**A table of minimum direct gaps for crystals of two elements**

The table below collects the minimum direct gaps for 8 crystals of two elements, computed with r2SCAN in GPAW. These calculations start from structures relaxed earlier with another method, namely PBE. As for the mean atomic mass, that's read straight off the formula rather than computed.

| crystal | structure | mean atomic mass (u) | minimum direct gap (eV) |
|---|---|---|---|
| GeSe2 | I-42d | 77 | 2.060 |
| AlSb | wurtzite | 74 | 1.328 |
| InS | I4/mcm | 73 | 0.495 |
| InP | wurtzite | 73 | 0.923 |
| AlAs | wurtzite | 51 | 2.184 |
| AlP | wurtzite | 29 | 2.852 |
| AlN | wurtzite | 20 | 4.739 |
| BeO | wurtzite | 13 | 8.322 |

Of all the crystals here, BeO gives the largest minimum direct gap, 8.322 eV, and InS the smallest minimum direct gap, 0.495 eV. Broadly, crystals with a higher mean atomic mass have a smaller minimum direct gap, though not every pair follows this. Not every pair fits. With 77 u, GeSe2 has a higher mean atomic mass than InS (73 u), and still its minimum direct gap of 2.060 eV is larger than that of InS, 0.495 eV.